## Density, Young's modulus, elastic constant C12 and minimum optical phonon frequency of crystals of space group P3m1 that contain sulfur

Here we look at 8 crystals of space group P3m1 that contain sulfur. For each one, PET-OMAD-S calculations in UPET 0.3.1 gave the density, Young's modulus, elastic constant C12 and minimum optical phonon frequency shown in the table.

```
crystal     density (g/cm³)  Young's modulus (GPa)  C12 (GPa)  min. optical phonon at Γ (cm⁻¹)
Cd4Hg2Se5S            6.365                  38.57       45.0                            17.93
Hg6Te3Se2S            7.906                  33.92       39.7                            12.67
Cd3TeSeS              5.521                  39.07       38.5                            27.14
MgPb2SeS2             6.758                  76.26       33.0                            47.69
HgPb2TeS2             7.411                  15.77       48.9                            26.10
Mg3Pb3SeS5            5.907                  88.17       37.7                            33.39
MgZn2S3               3.429                  68.92       49.3                            58.97
Zn2Hg2TeS3            6.528                  47.10       43.7                            20.34
```

Compare the Young's modulus and minimum optical phonon frequency columns: a higher Young's modulus tends to go with a higher minimum optical phonon frequency. HgPb2TeS2 and Cd4Hg2Se5S break the rule: Cd4Hg2Se5S has a higher Young's modulus (38.57 GPa against 15.77 GPa) and still a lower minimum optical phonon frequency (17.93 cm⁻¹ against 26.10 cm⁻¹). Take the 3 crystals that contain magnesium. Their mean minimum optical phonon frequency is 46.68 cm⁻¹, against 20.84 cm⁻¹ for the others. The minimum optical phonon frequency ranges from 12.67 cm⁻¹ for Hg6Te3Se2S up to 58.97 cm⁻¹ for MgZn2S3.